# Volume per atom and density across a set of elemental crystals

The table lists 7 elemental crystals together with their volume per atom and density, as calculated with PBE0 in VASP.

| crystal | structure | volume per atom (Å³) | density (g/cm³) |
|---|---|---|---|
| Sb | P-1 | 26.11 | 7.744 |
| Sb | P2_1/m | 29.92 | 6.758 |
| Sb | Pm-3m | 27.80 | 7.273 |
| Sb | fcc | 26.11 | 7.744 |
| C | R-3m | 10.05 | 1.985 |
| Si | P-1 | 14.28 | 3.266 |
| Cs | bcc | 122.48 | 1.802 |

If we take only the 4 crystals that contain antimony, their mean density is 7.380 g/cm³, while the rest of the table averages 2.351 g/cm³. Put side by side, the density and volume per atom values show no clear pattern. For reference, we obtain density by dividing the mean atomic mass (in u) by the volume per atom (in Å³) and multiplying by 1.6605, which gives g/cm³.